Table of mean nearest-neighbour distance, Poisson's ratio and bulk modulus: crystals of space group Cm

The table below lists the mean nearest-neighbour distance, Poisson's ratio and bulk modulus of 8 crystals of space group Cm. I calculated all values with PET-MAD-S 1.6 in UPET. Whether all of these crystals can be made is not something these calculations show, and some exist only on paper.

```json
[
  {"crystal": "Zr4SiGe7", "mean nearest-neighbour distance (Å)": 2.6675, "Poisson's ratio": 0.23, "bulk modulus (GPa)": 105},
  {"crystal": "Zr4Si3Ge5", "mean nearest-neighbour distance (Å)": 2.6342, "Poisson's ratio": 0.21, "bulk modulus (GPa)": 106},
  {"crystal": "Ga2In4Sb3As3", "mean nearest-neighbour distance (Å)": 2.6138, "Poisson's ratio": 0.28, "bulk modulus (GPa)": 49},
  {"crystal": "GaIn2Sb2P", "mean nearest-neighbour distance (Å)": 2.5361, "Poisson's ratio": 0.27, "bulk modulus (GPa)": 51},
  {"crystal": "Al2In4As5N", "mean nearest-neighbour distance (Å)": 2.3694, "Poisson's ratio": 0.30, "bulk modulus (GPa)": 66},
  {"crystal": "Be6TeS5", "mean nearest-neighbour distance (Å)": 2.1277, "Poisson's ratio": 0.22, "bulk modulus (GPa)": 91},
  {"crystal": "ScAl3In4N8", "mean nearest-neighbour distance (Å)": 1.9859, "Poisson's ratio": 0.31, "bulk modulus (GPa)": 163},
  {"crystal": "Ag3TeC3S2N3", "mean nearest-neighbour distance (Å)": 1.5862, "Poisson's ratio": 0.41, "bulk modulus (GPa)": 24}
]
```

- Crystals with a larger mean nearest-neighbour distance mostly have a lower Poisson's ratio.
- The tendency does not hold for Ga2In4Sb3As3 and Be6TeS5: although the mean nearest-neighbour distance of Ga2In4Sb3As3 (2.6138 Å) is larger than that of Be6TeS5 (2.1277 Å), the Poisson's ratio of Ga2In4Sb3As3 (0.28) is higher than that of Be6TeS5 (0.22).
- The mean nearest-neighbour distance ranges from 1.5862 Å for Ag3TeC3S2N3 up to 2.6675 Å for Zr4SiGe7.